## Crystals that contain gallium: calculated formation energy, volume per atom and density of states near the Fermi level

Calculations with VASP 6.6.1 at the BEEF-vdW level supply the formation energy, volume per atom and density of states near the Fermi level of the 11 crystals that contain gallium assembled in the table.

| crystal | structure | formation energy (eV/atom) | volume per atom (Å³) | DOS within 0.2 eV of the Fermi level (states/eV per atom) |
|---|---|---|---|---|
| GaFeCo2 | Heusler | −0.23 | 11.78 | 0.28 |
| AlGaCo2 | P4/mmm | −0.43 | 11.83 | 0.63 |
| GaFe2Co | F-43m | −0.15 | 11.93 | 0.89 |
| GaNi5As | P4/mmm | −0.28 | 12.52 | 0.24 |
| Ga4FeIr3 | Im-3m | −0.30 | 13.89 | 0.24 |
| Ga4CoIr3 | Im-3m | −0.33 | 13.98 | 0.38 |
| MnGa4Ir3 | Im-3m | −0.27 | 14.06 | 0.57 |
| AlGaIr2 | P4/mmm | −0.66 | 14.08 | 0.44 |
| Ga4NiIr3 | Im-3m | −0.34 | 14.10 | 0.61 |
| Ga2Fe2S5 | P-3m1 | −0.48 | 20.01 | 0.74 |
| Y3GaO | Pm-3m | −1.43 | 20.97 | 0.60 |

On the whole, the volume per atom and the formation energy move in opposite directions: where the volume per atom is larger, the formation energy is usually lower. One departure from the trend concerns MnGa4Ir3 and AlGaCo2. Although the volume per atom of MnGa4Ir3 is larger, at 14.06 Å³ compared with 11.83 Å³, its formation energy is higher, −0.27 eV/atom against −0.43 eV/atom. Those 4 crystals in the table that contain cobalt show a mean volume per atom of 12.38 Å³, the rest one of 15.66 Å³.